For 7 crystals that contain nitrogen, the table gives the static permittivity, refractive index, elastic constant C11 and bulk modulus obtained from PBEsol calculations in the unnamed plane-wave code.

| crystal | structure | static relative permittivity | long-wavelength refractive index | C11 (GPa) | bulk modulus (GPa) |
|---|---|---|---|---|---|
| GaN | wurtzite | 10.45 | 2.43 | 344.5 | 188.7 |
| Zr3N4 | I-43d | 18.76 | 2.72 | 118.0 | 113.2 |
| ZrZnN2 | P3m1 | 35.66 | 2.98 | 365.3 | 193.9 |
| Sc2AlInN4 | R-3m | 36.53 | 2.92 | 408.7 | 212.9 |
| Sc2InN3 | P-3m1 | 45.00 | 3.09 | 402.4 | 202.2 |
| YSc2Ga2N5 | R-3m | 48.22 | 3.07 | 377.5 | 204.1 |
| YGaN2 | R-3m | 51.33 | 3.01 | 320.3 | 186.6 |

Among these crystals, Sc2AlInN4 has the highest bulk modulus, at 212.9 GPa, while Zr3N4 has the lowest, at 113.2 GPa. Where the elastic constant C11 is higher, the bulk modulus is usually higher too. An exception is Sc2InN3 against YSc2Ga2N5: Sc2InN3 has the higher elastic constant C11 of the two (402.4 GPa against 377.5 GPa), yet its bulk modulus of 202.2 GPa is lower than that of YSc2Ga2N5 (204.1 GPa). Of the entries, 3 contain scandium, and their mean bulk modulus is 206.4 GPa, compared with 170.6 GPa for the remaining crystals.